## Computed distance to the site's neighbours and change in volume per atom, point defects in crystals that contain magnesium

The table lists the distance to the site's neighbours and change in volume per atom of 17 point defects in crystals that contain magnesium, calculated with PET-MAD-S 1.6 in UPET 0.3.1.

```json
[
  {"crystal": "MgPb2", "crystal structure": "P-6m2", "defect": "25% Au", "mean distance to neighbours (Å)": 3.267, "change in volume (%)": -0.5},
  {"crystal": "Mg3Bi2", "crystal structure": "P-3m1", "defect": "Ag-doped, cell of 30 atoms", "mean distance to neighbours (Å)": 3.198, "change in volume (%)": -0.3},
  {"crystal": "Mg2Ag", "crystal structure": "I4/mmm", "defect": "In-doped, cell of 27 atoms", "mean distance to neighbours (Å)": 3.172, "change in volume (%)": 0.4},
  {"crystal": "Mg4CdTe4Se", "crystal structure": "R-3m", "defect": "25% Sb", "mean distance to neighbours (Å)": 3.099, "change in volume (%)": 4.5},
  {"crystal": "Mg5Al3", "crystal structure": "C2", "defect": "5% Cd", "mean distance to neighbours (Å)": 3.033, "change in volume (%)": -0.1},
  {"crystal": "Li7Mg", "crystal structure": "P-6m2", "defect": "Zn-doped, cell of 48 atoms", "mean distance to neighbours (Å)": 2.948, "change in volume (%)": -2.2},
  {"crystal": "Mg4Ag3Au", "crystal structure": "Im-3m", "defect": "Sn-doped, cell of 32 atoms", "mean distance to neighbours (Å)": 2.929, "change in volume (%)": 1.0},
  {"crystal": "Mg2Pb", "crystal structure": "antifluorite", "defect": "Cu-doped, cell of 24 atoms", "mean distance to neighbours (Å)": 2.901, "change in volume (%)": -1.9},
  {"crystal": "MgGa3", "crystal structure": "P6_3/mmc", "defect": "Al-doped, cell of 24 atoms", "mean distance to neighbours (Å)": 2.889, "change in volume (%)": -0.6},
  {"crystal": "Mg3AsP", "crystal structure": "Pmm2", "defect": "Ag-doped, cell of 30 atoms", "mean distance to neighbours (Å)": 2.662, "change in volume (%)": -0.9},
  {"crystal": "Mg2Zn2SiGeS8", "crystal structure": "C2/m", "defect": "Li-doped, cell of 28 atoms", "mean distance to neighbours (Å)": 2.507, "change in volume (%)": -0.1},
  {"crystal": "MgZn3O4", "crystal structure": "P3m1", "defect": "16.7% Sn", "mean distance to neighbours (Å)": 2.329, "change in volume (%)": 6.2},
  {"crystal": "MgZn2CdS4", "crystal structure": "P3m1", "defect": "Al-doped, cell of 32 atoms", "mean distance to neighbours (Å)": 2.293, "change in volume (%)": -1.5},
  {"crystal": "MgHf2IN3", "crystal structure": "P4/mmm", "defect": "Zn-doped, cell of 28 atoms", "mean distance to neighbours (Å)": 2.240, "change in volume (%)": 0.0},
  {"crystal": "MgZn2O3", "crystal structure": "I-4m2", "defect": "Y-doped, −2.4% biaxial strain in the (001) plane, cell of 30 atoms", "mean distance to neighbours (Å)": 2.126, "change in volume (%)": 1.7},
  {"crystal": "MgZn4O5", "crystal structure": "I-4m2", "defect": "12.5% Al", "mean distance to neighbours (Å)": 1.797, "change in volume (%)": -1.5},
  {"crystal": "MgZnO2", "crystal structure": "R3m", "defect": "14.3% Al", "mean distance to neighbours (Å)": 1.797, "change in volume (%)": -1.4}
]
```

MgZn3O4 with 16.7% Sn and Al-doped MgZn2CdS4 have nearly the same distance to the site's neighbours (2.329 Å and 2.293 Å) but clearly different changes in volume per atom (6.2 % and −1.5 %). The table shows no clear relation between distance to the site's neighbours and change in volume per atom. Splitting the table by whether the crystals contain oxygen gives a mean distance to the site's neighbours of 2.012 Å for those 4 and 2.857 Å for the others.